The table below lists the distance to the site's neighbours and change in volume per atom of 10 point defects in crystals that contain arsenic, as calculated with r2SCAN in GPAW 26.7.0.

| crystal | crystal structure | defect | mean distance to neighbours (Å) | change in volume (%) |
|---|---|---|---|---|
| SrCd2As2 | P-3m1 | Ca-doped, cell of 30 atoms | 3.13 | -1.0 |
| GaInAs2 | R3m | Sn-doped, cell of 28 atoms | 2.63 | 1.1 |
| AlGaSbAs | Pm | 25% Ge | 2.61 | 1.0 |
| GaAlAs2 | R3m | Cd-doped, cell of 28 atoms | 2.59 | 1.4 |
| NbAs | I4_1md | P-doped, cell of 36 atoms | 2.58 | -0.5 |
| GaAs | Pa-3 | 12.5% Ge | 2.55 | 1.0 |
| Ga3In2As5 | Cm | 25% Ge | 2.52 | -0.5 |
| Ga3AlAs4 | P-42m | Fe-doped, −1.2% biaxial strain in the (001) plane, cell of 32 atoms | 2.43 | 0.0 |
| Ga3SbAs2 | P3m1 | 25% C | 2.23 | -8.2 |
| Al2In2AsN3 | Pm | 16.7% O | 1.81 | 1.5 |

The distance to the site's neighbours does not follow the change in volume per atom in any evident way here. Of the crystals listed, Ca-doped SrCd2As2 has the largest distance to the site's neighbours, 3.13 Å, and Al2In2AsN3 with 16.7% O the smallest, 1.81 Å.